Summary of outward shift of the neighbours and maximum shift of a host atom in point defects in crystals that contain tellurium

The table lists outward shift of the neighbours and maximum shift of a host atom for 10 point defects in crystals that contain tellurium, calculated with MACE-MPA-0 in MACE 0.3.16.

```
crystal     crystal structure                                                       defect  mean outward shift of neighbours (Å)  max. shift of a host atom (Å)
Zn2CdTe3                 P3m1                                 Cd vacancy, cell of 23 atoms                                  -0.3                           0.31
SnTe                rock salt                          Sn-on-Te antisite, cell of 32 atoms                                  -0.1                           0.08
Sn3PbTe4                Pm-3m  Sn-on-Te antisite (next to 2 Pb and 4 Sn), cell of 32 atoms                                  -0.1                           0.08
Cu3SbTe4                I-42m                   Cu vacancy (site 1 of 2), cell of 39 atoms                                  -0.1                           0.06
CdTe                 wurtzite                          Cd-on-Te antisite, cell of 36 atoms                                   0.0                           0.11
Ge4Te3S                    Pm                   Ge vacancy (site 3 of 4), cell of 31 atoms                                   0.0                           0.26
CoNi2TeO6                  R3            Te-on-Ni antisite (site 1 of 2), cell of 40 atoms                                   0.1                           0.24
GeSnTeSe                  R3m                          Te-on-Se antisite, cell of 28 atoms                                   0.1                           0.16
LaCeSb2Te2               P4mm         Te vacancy (next to 4 Ce and 1 La), cell of 23 atoms                                   0.1                           0.11
Pb5TeS4                  R-3m                   Pb vacancy (site 2 of 3), cell of 29 atoms                                   0.2                           0.18
```

The maximum shift of a host atom spans from 0.06 Å for the Cu vacancy in Cu3SbTe4 to 0.31 Å for the Cd vacancy in Zn2CdTe3. Here the maximum shift of a host atom and the outward shift of the neighbours are not clearly related. For the 3 entries that contain tin, the mean maximum shift of a host atom comes to 0.11 Å, compared with 0.18 Å for the rest.